**Computed distance to the site's neighbours, density of states near the Fermi level and change in volume per atom for point defects in crystals that contain niobium**

For 18 point defects in crystals that contain niobium, the distance to the site's neighbours, density of states near the Fermi level and change in volume per atom were calculated with PBE using VASP, and the results are collected in the table below.

```
crystal	crystal structure	defect	mean distance to neighbours (Å)	DOS within 0.4 eV of the Fermi level (states/eV per atom)	change in volume (%)
TiNbSi4	F222	16.7% Zr	2.90	0.281	1.3
NbAl2Ni	I-4m2	Sn-doped, cell of 36 atoms	2.84	0.837	1.5
HfTi2NbN4	P3m1	Bi-doped, cell of 32 atoms	2.37	0.411	4.2
TaNb2N3	P-6m2	Ru-doped, cell of 24 atoms	2.32	0.203	-0.1
HfTa2NbC4	Cmmm	25% Zr	2.31	0.303	1.8
Hf2TiNbN4	Pmn2_1	12.5% Na	2.30	0.289	-0.2
Zr2NbN3	P-3m1	C-doped, cell of 24 atoms	2.29	0.361	0.6
ZrNb3C4	R-3m	Hf-doped, cell of 32 atoms	2.28	0.335	0.6
ZrTa2Nb3N6	Amm2	8.33% O	2.27	0.255	0.4
Nb2W3C2N3	P-6m2	O-doped, cell of 40 atoms	2.26	0.327	0.1
HfTaNbC3	I4mm	Ti-doped, cell of 30 atoms	2.24	0.309	-0.5
Nb5C2N3	Cm	Ta-doped, cell of 30 atoms	2.24	0.451	0.0
Nb3W2C2N3	P3m1	12.5% B	2.24	0.201	0.4
Ta5NbC6	Pmmm	20% Mo	2.23	0.382	-1.1
Nb2CN	P3m1	5.56% Ta	2.21	0.401	0.0
Ti3Nb2C2N3	R3m	25% W	2.19	0.393	-0.7
TiTaNb2C2	P3m1	25% W	2.14	0.523	-0.3
HfNbO4	P-4m2	V-doped, cell of 24 atoms	1.86	0.610	-1.9
```

A tendency can be observed for the change in volume per atom to be larger in crystals whose distance to the site's neighbours is larger, though not without exceptions. Compared with Nb3W2C2N3 with 12.5% B, Hf2TiNbN4 with 12.5% Na has the larger distance to the site's neighbours (2.30 Å against 2.24 Å) and nevertheless the smaller change in volume per atom (−0.2 % against 0.4 %), contrary to the tendency. The largest change in volume per atom in the table belongs to Bi-doped HfTi2NbN4, at 4.2 %, while the smallest is that of V-doped HfNbO4, at −1.9 %.